**Crystals of three elements and their calculated formation energy, mean nearest-neighbour distance and density of states near the Fermi level**

For 16 crystals of three elements, the formation energy, mean nearest-neighbour distance and density of states near the Fermi level were computed at the PBE level with GPAW. The results are collected in the table. No calculation is required for the mean atomic mass, which is determined by the formula.

| crystal | structure | formation energy (eV/atom) | mean nearest-neighbour distance (Å) | mean atomic mass (u) | DOS within 0.2 eV of the Fermi level (states/eV per atom) |
|---|---|---|---|---|---|
| MnFe4Ni2 | R-3m | 0.11 | 2.4449 | 56.5 | 1.57 |
| MnNi2Pd | I4/mmm | −0.05 | 2.6147 | 69.7 | 1.38 |
| W4BTe | I-4m2 | 1.21 | 2.3434 | 145.6 | 1.07 |
| Ti4TeO3 | P-6m2 | −1.60 | 2.2799 | 45.9 | 0.91 |
| TiMoC | R3m | −0.44 | 2.1063 | 51.9 | 0.74 |
| Fe2GeP | P-6m2 | −0.25 | 2.3174 | 53.8 | 0.61 |
| AgSnF6 | P-1 | −1.93 | 2.0124 | 42.6 | 0.60 |
| KTiO3 | P4mm | −2.22 | 2.0381 | 27.0 | 0.53 |
| HfAl3Co4 | Im-3m | −0.50 | 2.5532 | 61.9 | 0.51 |
| Pd4Si3Sn2 | Amm2 | −0.22 | 2.4862 | 83.0 | 0.44 |
| TiVC2 | P4/mmm | −0.66 | 2.1162 | 30.7 | 0.43 |
| Mg3In3Si2 | Pm | 0.08 | 2.7722 | 59.2 | 0.37 |
| GaAuSi | half-Heusler | 0.06 | 2.6497 | 98.3 | 0.36 |
| NbGe2B | R3m | 0.14 | 2.3959 | 62.2 | 0.34 |
| InCuAg | P3m1 | 0.08 | 2.7535 | 95.4 | 0.27 |
| Al2CuAg | P-6m2 | −0.08 | 2.6365 | 56.3 | 0.25 |

The mean atomic mass is mostly higher where the mean nearest-neighbour distance is larger. This tendency is not followed by Mg3In3Si2 and W4BTe. Although Mg3In3Si2 has the larger mean nearest-neighbour distance (2.7722 Å against 2.3434 Å), its mean atomic mass is lower (59.2 u against 145.6 u). For Al2CuAg relative to NbGe2B, too, the tendency is not observed. With 2.6365 Å against 2.3959 Å, the mean nearest-neighbour distance of Al2CuAg is larger, whereas its mean atomic mass of 56.3 u is lower than the value of 62.2 u found for NbGe2B. The mean nearest-neighbour distance of W4BTe (2.3434 Å) is nearly the same as that of Fe2GeP (2.3174 Å), but the mean atomic mass differs clearly: 145.6 u against 53.8 u. The mean nearest-neighbour distance ranges from 2.0124 Å for AgSnF6 to 2.7722 Å for Mg3In3Si2.